## Maximum gap near the Fermi level and defect formation energy of hydrogen interstitials in crystals that contain antimony

What follows are the calculated maximum gap near the Fermi level and defect formation energy of 6 hydrogen interstitials in crystals that contain antimony. The method was PBEsol, and the program was GPAW 26.7.0.

| crystal | crystal structure | defect | max. gap near the Fermi level (eV) | defect formation energy (eV) |
|---|---|---|---|---|
| Al2SbAs | R3m | H interstitial, cell of 29 atoms | 0.6 | 1.213 |
| BaSb2O6 | P-31m | H interstitial, cell of 28 atoms | 2.9 | 1.111 |
| Li3Sb | Fm-3m | H interstitial, cell of 33 atoms | 0.3 | 1.128 |
| CdSb2O6 | P-31m | H interstitial, cell of 28 atoms | 1.4 | -0.013 |
| In4SbP3 | I-42m | H interstitial, cell of 33 atoms | 0.2 | 1.289 |
| Al5InSb6 | C222 | H interstitial, cell of 25 atoms | 0.9 | 1.238 |

The H interstitial in In4SbP3 has the highest defect formation energy in the table. The lowest belongs to the H interstitial in CdSb2O6. There is a clear tendency here. The defect formation energy is usually lower when the maximum gap near the Fermi level is larger. Compare the H interstitial in Al5InSb6 with the H interstitial in Li3Sb. The maximum gap near the Fermi level is 0.9 eV for the H interstitial in Al5InSb6 and 0.3 eV for the H interstitial in Li3Sb. The defect formation energy is 1.238 eV for the H interstitial in Al5InSb6 and 1.128 eV for the H interstitial in Li3Sb. So the H interstitial in Al5InSb6 has the larger maximum gap near the Fermi level but the higher defect formation energy. These are neutral defects. The energies take the pure elements as the source and sink of atoms.